Density, band gap and volume per atom of crystals that contain iodine

For 13 crystals that contain iodine I ran PBEsol calculations in CP2K to get the density, band gap and volume per atom. The values are in the table.

| crystal | density (g/cm³) | band gap (eV) | volume per atom (Å³) |
|---|---|---|---|
| LiI (zinc blende) | 3.46 | 4.22 | 32.10 |
| LiI (rock salt) | 4.27 | 4.21 | 26.00 |
| LiI (wurtzite) | 3.46 | 4.20 | 32.14 |
| K2ICl (P4/mmm) | 2.62 | 4.12 | 38.17 |
| SrTlI3 (Cmcm) | 5.37 | 3.09 | 41.60 |
| KIF4 (I4/mcm) | 3.43 | 2.58 | 19.53 |
| CsIO3 (R3m) | 5.14 | 2.02 | 19.88 |
| Ca2I2O (Cmmm) | 4.27 | 1.63 | 27.19 |
| LuBi2IO4 (P4/mmm) | 8.90 | 1.27 | 18.29 |
| Mg2PI (R-3m) | 3.58 | 0.51 | 23.97 |
| Pb2SbI (P3m1) | 6.65 | 0.25 | 41.41 |
| CdHgAsI (R3m) | 6.38 | 0.00 | 33.52 |
| Au2IBr (R3m) | 8.14 | 0.00 | 30.63 |

The 3 crystals that contain lithium have a mean band gap of 4.21 eV, the others one of 1.55 eV. Where the band gap is larger, the density is usually lower. The rule is not strict. Compare LiI (rock salt) and KIF4. The band gap of LiI (rock salt) is larger (4.21 eV against 2.58 eV), and still its density is higher (4.27 g/cm³ against 3.43 g/cm³).

Measured band gaps are usually larger than what PBEsol gives.